Calculated density and mean nearest-neighbour distance for 15 crystals of space group P3m1. Method PET-OMAD-S, program UPET 0.3.1. The mean atomic mass column comes from the formula, not from the calculations.

| crystal | density (g/cm³) | mean nearest-neighbour distance (Å) | mean atomic mass (u) |
|---|---|---|---|
| Pd4TeSe7 | 7.8 | 2.53 | 92.17 |
| ZrNb2V3N6 | 7.4 | 2.11 | 42.83 |
| Zr2Mo3Sn2C3 | 7.0 | 2.28 | 74.38 |
| NbVB | 6.7 | 2.15 | 51.55 |
| Cu3TeSe2 | 6.5 | 2.43 | 79.36 |
| Li2Ga2HgAs | 6.3 | 2.66 | 71.47 |
| GaIn5As6 | 5.5 | 2.59 | 91.11 |
| NbSi2SnC2 | 5.5 | 2.02 | 48.63 |
| Si7Ge4PbC4 | 5.0 | 2.10 | 46.40 |
| Al3Ga5Sb3As5 | 4.9 | 2.50 | 73.09 |
| Y3Al2InN6 | 4.8 | 2.07 | 43.30 |
| BaSrCaMgSi2O8 | 4.4 | 1.84 | 33.82 |
| Ga3InB2P6 | 4.1 | 2.18 | 44.29 |
| Al6Sb2P3N | 3.4 | 2.32 | 42.70 |
| Al5GaP6 | 2.6 | 2.37 | 32.54 |

Pd4TeSe7 has the highest density in the table, 7.8 g/cm³. Al5GaP6 has the lowest, 2.6 g/cm³. In most rows a higher mean atomic mass goes with a higher density. Exception: Al3Ga5Sb3As5 has the higher mean atomic mass (73.09 u vs 42.83 u for ZrNb2V3N6), but its density is lower (4.9 g/cm³ vs 7.4 g/cm³). Al3Ga5Sb3As5 is the less dense of the two even though its atoms are heavier. The reason is space: the volume per atom is 24.9 Å³ for Al3Ga5Sb3As5, against 9.6 Å³ for ZrNb2V3N6. Mean density: 3.4 g/cm³ for the 3 crystals that contain phosphorus, 6.0 g/cm³ for the others.